**Crystals of space group I4/mmm compared by elastic constant C11, formation energy and density**

The table lists the elastic constant C11, formation energy and density of 7 crystals of space group I4/mmm, calculated with PBE in GPAW.

| crystal | C11 (GPa) | formation energy (eV/atom) | density (g/cm³) |
|---|---|---|---|
| SrC2 | 83 | −0.0611 | 3.212 |
| SrGe2 | 39 | −0.1790 | 4.334 |
| CaC2 | 96 | −0.0665 | 2.195 |
| Sc2InN3 | 378 | −1.1243 | 5.702 |
| SrSi2 | 45 | 0.0965 | 2.779 |
| NbRe2 | 456 | −0.0236 | 16.189 |
| Zr3TiH8 | 159 | −0.5464 | 5.244 |

There is a general tendency for the elastic constant C11 to increase with the density. The tendency does not hold for SrGe2 and CaC2. Although SrGe2 has the higher density of the two (4.334 g/cm³, 2.195 g/cm³), its elastic constant C11 of 39 GPa is lower than the 96 GPa of CaC2.

Bear in mind that PBE usually overestimates volumes slightly, and the densities are correspondingly a little low.